We used UPET 0.3.1 with PET-MAD-S 1.6+D3(BJ) to calculate the volume per atom and formation energy of 12 crystals of two elements. The table shows what came out. Unlike the other columns, the mean atomic mass is taken from the formula and not from the calculations.

```
crystal  structure  volume per atom (Å³)  mean atomic mass (u)  formation energy (eV/atom)
SrF2          Pnma                 14.58                 41.87                       -4.29
SrF2        Pmc2_1                 16.94                 41.87                       -4.09
CaCl2     fluorite                 24.65                 36.99                       -2.79
BaS      NiAs type                 32.68                 84.70                       -2.44
HfS2     CdI2 type                 22.36                 80.87                       -1.90
LiBr      wurtzite                 24.21                 43.42                       -1.89
Zr3N4        I-43d                 15.39                 47.10                       -1.64
HfSe2         Pa-3                 23.49                112.14                       -1.28
NbBr4         C2/m                 28.93                 82.50                       -1.27
BiBr3         C2/m                 35.22                112.17                       -1.04
PbI2     CdI2 type                 42.70                153.67                       -1.00
Bi2S3         Pnnm                 25.67                102.83                       -0.45
```

When we compare the volume per atom with the mean atomic mass, we see that a larger volume per atom usually comes with a higher mean atomic mass. One case that goes against this is CaCl2 compared with Zr3N4. With a volume per atom of 24.65 Å³ against 15.39 Å³, CaCl2 has the larger volume per atom, but its mean atomic mass of 36.99 u is lower than the 47.10 u of Zr3N4.

The same thing happens with NbBr4 and HfSe2. Even though NbBr4 has the larger volume per atom, at 28.93 Å³ versus 23.49 Å³, its mean atomic mass is lower: 82.50 u for NbBr4 and 112.14 u for HfSe2. Looking at the volume per atom, the two ends are PbI2 (42.70 Å³) and SrF2 (Pnma) (14.58 Å³).